### Mean nearest-neighbour distance and surface energy computed for films with (010) faces that contain cobalt

This table contains calculated values of the mean nearest-neighbour distance and surface energy for 15 films with (010) faces that contain cobalt. The calculations were made with EAM in LAMMPS.

| crystal | crystal structure | film | mean nearest-neighbour distance (Å) | surface energy (J/m²) |
|---|---|---|---|---|
| CoCuAg2(010) | C2/m | 8.0 Å | 2.5864 | 1.28 |
| CoCu3Ag(010) | Imm2 | 7.3 Å | 2.5357 | 1.51 |
| CoNi2Pt2(010) | Imm2 | 7.2 Å | 2.5119 | 2.36 |
| Fe3CoNiPd(010) | Amm2 | 5.6 Å | 2.5085 | 1.72 |
| CoNiCu(010) | Imm2 | 7.2 Å | 2.4969 | 1.82 |
| Co4Pd(010) | Immm | 3.5 Å | 2.4962 | 2.04 |
| CoNi2Pd(010) | C2/m | 7.8 Å | 2.4905 | 1.92 |
| Co9Cu(010) | Amm2 | 18.8 Å | 2.4870 | 2.31 |
| Co3NiCu(010) | Imm2 | 5.3 Å | 2.4846 | 1.93 |
| Fe3CoNiPt(010) | Amm2 | 7.4 Å | 2.4819 | 2.15 |
| FeCoNi(010) | Imm2 | 3.5 Å | 2.4680 | 1.89 |
| Fe2CoNi(010) | Cm | 6.3 Å | 2.4651 | 1.93 |
| Fe3Co2Ni(010) | Cmmm | 11.7 Å | 2.4409 | 1.72 |
| Fe2Co(010) | Fmmm | 4.0 Å | 2.4345 | 1.68 |
| FeCo(010) | Amm2 | 4.0 Å | 2.4288 | 1.78 |

The largest mean nearest-neighbour distance in the table is found for CoCuAg2(010) (2.5864 Å), the smallest for FeCo(010) (2.4288 Å). No systematic connection between the mean nearest-neighbour distance and the surface energy can be made out from the values listed. Despite almost equal values of mean nearest-neighbour distance, 2.5119 Å for CoNi2Pt2(010) and 2.5085 Å for Fe3CoNiPd(010), the surface energy is 2.36 J/m² for the one and 1.72 J/m² for the other.